A look at density and mean nearest-neighbour distance in crystals that contain silicon

For 13 crystals that contain silicon, we calculated the density and mean nearest-neighbour distance. The calculations used MACE-MPA-0 and were carried out in MACE. The calculations did not produce the mean atomic mass. It follows from the formula of each crystal.

```
crystal	density (g/cm³)	mean atomic mass (u)	mean nearest-neighbour distance (Å)
CoWSi (Pnma)	12.2	90	2.33
ZrNbSiGe (Pmmm)	6.8	71	2.68
La2CdSiO6 (R-3)	6.8	51	1.98
Zr2TiTaSi4 (Pmm2)	6.5	65	2.63
Ti2SiGe3 (C222)	6.1	57	2.61
LiOsSi2O6 (Fm-3m)	5.1	35	2.06
GaCuSi2O6 (R3)	5.1	29	1.84
CoNi3Si8 (P4/mmm)	4.8	38	2.33
Si2Sn (P6/mmm)	4.7	58	2.66
MgCu2SiO4 (P-3m1)	4.6	30	1.86
GeSiC2 (P-4m2)	4.5	31	1.93
Si2Ge3Sn (P3m1)	4.5	65	2.45
Si2GeN4 (Cc)	4.2	26	1.76
```

At the top of the mean nearest-neighbour distance scale sits ZrNbSiGe, with 2.68 Å. At the bottom sits Si2GeN4, with 1.76 Å. Crystals with a higher mean atomic mass tend to have a larger mean nearest-neighbour distance as well. Compare CoWSi with Si2Sn. The mean atomic mass is 90 u for CoWSi and 58 u for Si2Sn. The mean nearest-neighbour distance is 2.33 Å for CoWSi and 2.66 Å for Si2Sn. So CoWSi has the higher mean atomic mass but the smaller mean nearest-neighbour distance.